Computed ionisation energy and minimum direct gap of films with (110) faces

Calculations with SIESTA 5.4.2 at the PBE level supply the ionisation energy and minimum direct gap of the 8 films with (110) faces assembled in the table.

```
crystal       crystal structure                   film  ionisation energy (eV)  minimum direct gap (eV)
HfGeTe4(110)             Cmc2_1                 11.5 Å                    4.67                      0.6
Cs2SiF6(110)              Fm-3m                 12.5 Å                    7.56                      6.9
InCuSe2(110)              I-42d                  4.2 Å                    5.33                      1.3
InP(110)            zinc blende                 10.5 Å                    5.05                      1.1
Pb2TeS(110)              P4/mmm                  6.3 Å                    4.53                      1.1
YScInN3(110)               I4mm                  4.7 Å                    3.39                      0.5
InBi(110)           zinc blende                  4.8 Å                    4.22                      1.1
LiAlF4(110)                   –  9 Å, F at the surface                    9.54                      6.6
```

At one end of the range of ionisation energies stands LiAlF4(110) with 9.54 eV, at the other YScInN3(110) with 3.39 eV. On the whole, the ionisation energy and the minimum direct gap rise together: where the ionisation energy is higher, the minimum direct gap is usually larger too. One pair that goes against it is HfGeTe4(110) and InBi(110). Although HfGeTe4(110) has the higher ionisation energy, 4.67 eV compared with 4.22 eV, its minimum direct gap of 0.6 eV is smaller than the 1.1 eV of InBi(110). Those 4 crystals in the table that contain indium show a mean ionisation energy of 4.50 eV, the rest one of 6.57 eV.